# Calculated elastic constant C33, minimum optical phonon frequency and maximum zone-centre phonon frequency without LO shift of crystals of three elements

The table lists the elastic constant C33, minimum optical phonon frequency and maximum zone-centre phonon frequency without LO shift of 16 crystals of three elements. The values were calculated with RPBE in SIESTA. The mean atomic mass depends only on the formula. The calculations do not affect it.

| crystal | C33 (GPa) | mean atomic mass (u) | min. optical phonon at Γ (cm⁻¹) | max. phonon at Γ, no LO shift (cm⁻¹) |
|---|---|---|---|---|
| NaLiHg (P-6m2) | 18.1 | 76.8 | -34.9 | 282 |
| MgSnAs2 (R3m) | 61.7 | 73.2 | 48.0 | 298 |
| NbGe2Sn (P-4m2) | 64.2 | 89.2 | 40.6 | 251 |
| ZrGe2Sn (P-4m2) | 67.1 | 88.8 | 36.3 | 217 |
| Al2SbAs (P-4m2) | 85.9 | 62.7 | 81.0 | 350 |
| Lu2Mg9Sc (P-3m1) | 93.0 | 51.1 | 54.6 | 243 |
| LiLa2Rh2 (P4/mbm) | 100.0 | 98.1 | 32.6 | 302 |
| Al4CoPt (I422) | 197.5 | 60.3 | 126.9 | 351 |
| ScInO3 (R32) | 205.2 | 41.6 | 139.0 | 574 |
| MgGeN2 (P3m1) | 242.9 | 31.2 | 157.2 | 762 |
| YScN2 (P4/mmm) | 320.7 | 40.5 | -132.7 | 509 |
| NiPtRu2 (P4/mmm) | 346.4 | 114.0 | 85.4 | 208 |
| HfNbC2 (P4/mmm) | 558.4 | 73.9 | 180.1 | 603 |
| TaNbC2 (P4/mmm) | 631.1 | 74.5 | 171.9 | 589 |
| HfMoN2 (P-3m1) | 641.1 | 75.6 | 139.3 | 515 |
| TiMoN2 (P-3m1) | 718.9 | 43.0 | 211.3 | 575 |

The elastic constant C33 ranges from 18.1 GPa for NaLiHg to 718.9 GPa for TiMoN2. The minimum optical phonon frequency and the elastic constant C33 tend to rise together. A higher minimum optical phonon frequency usually goes with a higher elastic constant C33. The tendency does not hold for Al2SbAs and YScN2. The minimum optical phonon frequency of Al2SbAs is higher: 81.0 cm⁻¹ against -132.7 cm⁻¹. But its elastic constant C33 is lower: 85.9 GPa against 320.7 GPa. The 4 crystals that contain nitrogen have a mean elastic constant C33 of 480.9 GPa. The others have a mean of 202.4 GPa. Some frequencies in the table are negative. By convention, these are imaginary frequencies. Their presence shows that the structure is not stable in this form.